Calculations with MACE-MPA-0 in MACE give the maximum zone-centre phonon frequency without LO shift, bulk modulus and formation energy of the 16 crystals that contain zinc shown in the table.

```
crystal	structure	max. phonon at Γ, no LO shift (cm⁻¹)	bulk modulus (GPa)	formation energy (eV/atom)
ZnSiN2	P-6m2	622.2	206.77	-0.06
ZnSiO3	R32	784.3	204.69	-2.16
ZnCo3Ni3Pd	P4mm	240.8	190.02	-0.03
NbZn2	cubic Laves	296.0	148.12	-0.17
ZnSnO3	Pca2_1	646.9	147.82	-1.64
Zn2AlNi3	P4/mmm	300.2	142.24	-0.39
HfZnCu2O4	P-3m1	689.0	141.60	-1.62
MnZnPd4	P2_1/m	209.2	137.26	-0.36
Zn3Cu2O5	R3m	501.9	126.98	-1.15
Zn3CuO4	Pm	496.1	124.74	-1.28
ZnAl4Ni	I422	318.2	107.72	-0.22
MgZn2HgO4	Ima2	548.5	96.49	-1.51
Er2ZnSi	P4/mmm	198.7	76.68	-0.45
Zn3Ni3Pb2	Pmm2	206.2	57.47	0.08
MgZnCd2S4	P222_1	343.5	55.71	-0.88
ZnAlGaSe4	I-4	336.6	41.61	-0.75
```

The formation energy is highest for Zn3Ni3Pb2 and lowest for ZnSiO3, at 0.08 eV/atom and -2.16 eV/atom respectively. As a rule, though not without exception, a crystal with a higher formation energy has a lower maximum zone-centre phonon frequency without LO shift. Compare ZnSiN2 and Er2ZnSi: the formation energy is -0.06 eV/atom for ZnSiN2 and -0.45 eV/atom for Er2ZnSi, so ZnSiN2 has the higher formation energy. Its maximum zone-centre phonon frequency without LO shift, however, is higher: 622.2 cm⁻¹ against 198.7 cm⁻¹. Of the crystals in the table, 6 contain oxygen. Their mean formation energy is -1.56 eV/atom, against -0.32 eV/atom for the others.